Using VASP and rev-vdW-DF2, we determined the formation energy and mean nearest-neighbour distance of 15 crystals of 5 elements. The table summarizes these results. The mean atomic mass was not a result of the calculations but followed from the chemical formula.

| crystal | structure | formation energy (eV/atom) | mean atomic mass (u) | mean nearest-neighbour distance (Å) |
|---|---|---|---|---|
| Mo4Te3Se3SO | Pm | −0.567 | 87.63 | 2.47 |
| CuSnH12N2O6 | P-1 | −0.873 | 14.47 | 1.11 |
| CuSiH12N2O6 | P-1 | −1.005 | 10.35 | 1.09 |
| Nb3Ir3Si2GeSn | Pm | −0.325 | 110.29 | 2.51 |
| ZrGeSn2Se4S4 | P3m1 | −0.634 | 70.45 | 2.63 |
| NbMoTe2SeS | P3m1 | −0.597 | 92.51 | 2.60 |
| Bi3SbTe3SeS2 | Cm | −0.290 | 127.46 | 2.90 |
| ScGe2BiSb2Te8 | R3m | −0.314 | 118.82 | 2.95 |
| Sn2SbAsTe4S | C2/m | −0.217 | 108.51 | 2.94 |
| ZrWMo2Te6Se2 | Pm | −0.386 | 115.88 | 2.67 |
| CaSn2PbI4F4 | P4mm | −1.980 | 89.02 | 2.76 |
| ZrTiSn2Se4S4 | P3m1 | −0.910 | 68.39 | 2.62 |
| NbW2Mo3Se6S6 | P-62m | −0.868 | 78.59 | 2.48 |
| Bi3SbTeSe3S2 | Cm | −0.366 | 117.73 | 2.86 |
| NbReWMoS8 | Pmm2 | −0.926 | 67.95 | 2.41 |

In general, a higher mean atomic mass went together with a higher formation energy, although not in every case. The comparison of CaSn2PbI4F4 with CuSnH12N2O6 ran counter to this: a mean atomic mass of 89.02 u against 14.47 u came with a formation energy of −1.980 eV/atom against −0.873 eV/atom, so the formation energy of CaSn2PbI4F4 was lower.

The extremes of the formation energy were −0.217 eV/atom for Sn2SbAsTe4S and −1.980 eV/atom for CaSn2PbI4F4. The 7 crystals that contain tellurium had a mean formation energy of −0.391 eV/atom, compared with −0.940 eV/atom for the others.